# The outward shift of the neighbours and gap between filled and empty levels of selected point defects in crystals that contain oxygen, as calculated

Each row of the table corresponds to one of 8 point defects in crystals that contain oxygen and gives its outward shift of the neighbours and gap between filled and empty levels. The values were calculated with LDA using VASP 6.6.1.

| crystal | crystal structure | defect | mean outward shift of neighbours (Å) | gap between filled and empty levels (eV) |
|---|---|---|---|---|
| SiO2 | P4_32_12 | Si vacancy, cell of 23 atoms | -0.3 | 1.0 |
| Sr3Ca2O5 | C2/m | Ca-on-Sr antisite (site 2 of 2), cell of 30 atoms | -0.1 | 3.2 |
| Sc2AlGaO6 | R3 | Al-on-Ga antisite, cell of 40 atoms | -0.1 | 4.4 |
| ScZnAlO4 | Imma | Sc-on-Al antisite, cell of 28 atoms | 0.1 | 3.6 |
| CuBiSeO | P4/nmm | Bi vacancy, cell of 31 atoms | 0.2 | 0.0 |
| Al2GaInO6 | Cm | Al vacancy (site 2 of 2), cell of 29 atoms | 0.2 | 0.0 |
| Al2O3 | C2/m | Al vacancy (6-fold site), cell of 29 atoms | 0.2 | 0.0 |
| Na2MgC2O6 | R-3 | Mg vacancy, cell of 43 atoms | 0.2 | 0.0 |

A larger outward shift of the neighbours mostly goes together with a smaller gap between filled and empty levels in this set, with some exceptions. Set against the Si vacancy in SiO2, the Sc-on-Al antisite in ScZnAlO4 breaks the pattern: with 0.1 Å its outward shift of the neighbours is larger than the -0.3 Å of the Si vacancy in SiO2, but with 3.6 eV its gap between filled and empty levels is larger than the 1.0 eV of the Si vacancy in SiO2.